Computed data for point defects in crystals that contain cadmium: distance to the site's neighbours and change in volume per atom

The table lists the calculated distance to the site's neighbours and change in volume per atom of 15 point defects in crystals that contain cadmium, obtained with r2SCAN+rVV10 in the unnamed plane-wave code.

| crystal | crystal structure | defect | mean distance to neighbours (Å) | change in volume (%) |
|---|---|---|---|---|
| Al4CdP4Se | R3m | S-doped, cell of 40 atoms | 2.4772 | −0.6 |
| CdCuAgSiTe4 | I-4 | 12.5% Pb | 3.0578 | 2.5 |
| GaCd2AgTe4 | I-42m | Zn-doped, cell of 32 atoms | 2.6296 | −0.5 |
| CdTe | P3_121 | Ga-doped, cell of 24 atoms | 2.8044 | −0.2 |
| CdAg2SiS4 | Pmn2_1 | Cu-doped, cell of 32 atoms | 2.3048 | −2.7 |
| CdS | zinc blende | Cr-doped, cell of 32 atoms | 2.3963 | −1.1 |
| Cd3Hg2S5 | R3m | 20% Bi | 2.8939 | 7.0 |
| BeCdGe2As4 | I-4 | Sb-doped, cell of 40 atoms | 2.6923 | 1.7 |
| CdAg2SnSeS3 | Cm | Mg-doped, cell of 32 atoms | 2.4868 | 0.6 |
| NaCdSb | Pnma | Ga-doped, cell of 24 atoms | 2.8247 | −0.8 |
| CdCuAgSnSe4 | I-4 | S-doped, cell of 40 atoms | 2.4460 | −0.7 |
| MgCdSe2 | P3m1 | I-doped, cell of 36 atoms | 2.9914 | 2.7 |
| BaCd2P2 | P-3m1 | S-doped, cell of 30 atoms | 2.8021 | 0.4 |
| CdSe | Cmc2_1 | 25% As, −0.8% biaxial strain in the (11-20) plane | 2.5913 | −1.5 |
| CdHg3Te4 | P-43m | 25% As | 2.5788 | −6.5 |

The distance to the site's neighbours ranges from 2.3048 Å for Cu-doped CdAg2SiS4 to 3.0578 Å for CdCuAgSiTe4 with 12.5% Pb. Where the change in volume per atom is larger, the distance to the site's neighbours is mostly larger as well. Mg-doped CdAg2SnSeS3 runs against this tendency: its change in volume per atom is larger than that of Ga-doped NaCdSb (0.6 % vs. −0.8 %), but its distance to the site's neighbours is smaller (2.4868 Å vs. 2.8247 Å). The mean distance to the site's neighbours is 2.5205 Å for the 4 crystals that contain sulfur and 2.7178 Å for the others.